Listed below are mean nearest-neighbour distance and Fermi velocity for 8 crystals of the Cu3Au type. None of the values is measured, since all come from HSE06 calculations in VASP 6.6.1.

| crystal | mean nearest-neighbour distance (Å) | mean Fermi velocity (×10⁵ m/s) |
|---|---|---|
| Ni3Sn | 2.61 | 3.501 |
| AlPd3 | 2.74 | 5.783 |
| AlPt3 | 2.74 | 5.258 |
| TiAl3 | 2.80 | 6.402 |
| ZnAg3 | 2.88 | 15.081 |
| CdAg3 | 2.96 | 16.174 |
| Ag3Hg | 2.98 | 15.340 |
| InAg3 | 2.98 | 14.528 |

In most cases, a larger mean nearest-neighbour distance goes with a higher Fermi velocity. A counterexample is found in InAg3 and CdAg3. With 2.98 Å against 2.96 Å, InAg3 has the larger mean nearest-neighbour distance. With 14.528 ×10⁵ m/s against 16.174 ×10⁵ m/s, its Fermi velocity is still lower than that of CdAg3. Crystals that contain silver number 4 in this table. Their mean Fermi velocity is 15.281 ×10⁵ m/s, compared with 5.236 ×10⁵ m/s for the others. Across the table, the Fermi velocity is highest for CdAg3 and lowest for Ni3Sn. The two values are 16.174 ×10⁵ m/s and 3.501 ×10⁵ m/s.